We calculated the outward shift of the neighbours and defect formation energy of 9 palladium vacancies with PBEsol in VASP 6.6.1. The table gives the values.

\begin{tabular}{lrrrr}
\hline
crystal & crystal structure & defect & mean outward shift of neighbours (Å) & defect formation energy (eV) \\
\hline
YAlPd & P-62m & Pd vacancy (next to 3 Al and 6 Y), cell of 26 atoms & 0.022 & 2.306 \\
PdSe2 & Pa-3 & Pd vacancy, cell of 23 atoms & 0.001 & 0.872 \\
Pd & hcp & Pd vacancy, cell of 35 atoms & -0.047 & 1.348 \\
PdPtTe4 & P2\_1/c & Pd vacancy, cell of 23 atoms & -0.048 & 0.895 \\
AgPd2Sn2 & P3m1 & Pd vacancy (next to 3 Ag, 3 Pd and 5 Sn), cell of 29 atoms & -0.080 & 0.837 \\
PdSi & Pnma & Pd vacancy, cell of 31 atoms & -0.087 & 0.942 \\
LiGa2Pd & Heusler & Pd vacancy, cell of 31 atoms & -0.100 & 2.338 \\
NiPdSi4 & R-3m & Pd vacancy, cell of 23 atoms & -0.142 & 1.980 \\
CaPd2As2 & I4/mmm & Pd vacancy, cell of 24 atoms & -0.144 & 0.698 \\
\hline
\end{tabular}

Within this set, knowing the defect formation energy of a crystal said little about its outward shift of the neighbours.